# Density of states near the Fermi level, minimum direct gap and mean nearest-neighbour distance of sheets that contain tellurium

Entries: 6 sheets that contain tellurium. For each, density of states near the Fermi level, minimum direct gap and mean nearest-neighbour distance as calculated with PBE+D3(BJ) (VASP).

| crystal | form | DOS within 0.2 eV of the Fermi level (states/eV per atom) | minimum direct gap (eV) | mean nearest-neighbour distance (Å) |
|---|---|---|---|---|
| PtTeS | single layer | 1.18 | 1.29 | 2.530 |
| MoTeSe | 5 layers | 0.35 | 1.29 | 2.598 |
| MoTe2 | single layer | 0.26 | 1.19 | 2.731 |
| ZrTeSe | 2 layers | 0.25 | 0.56 | 2.753 |
| Sc2Te2Se | 2 layers | 0.11 | 0.95 | 2.818 |
| GaTlTeSe | single layer | 0.09 | 1.33 | 2.660 |

The highest density of states near the Fermi level belongs to PtTeS (1.18 states/eV per atom) and the lowest to GaTlTeSe (0.09 states/eV per atom). In most rows a larger mean nearest-neighbour distance goes with a lower density of states near the Fermi level. ZrTeSe and GaTlTeSe go against the trend. Mean nearest-neighbour distance: 2.753 Å and 2.660 Å. Density of states near the Fermi level: 0.25 states/eV per atom and 0.09 states/eV per atom, so the density of states near the Fermi level of ZrTeSe is higher.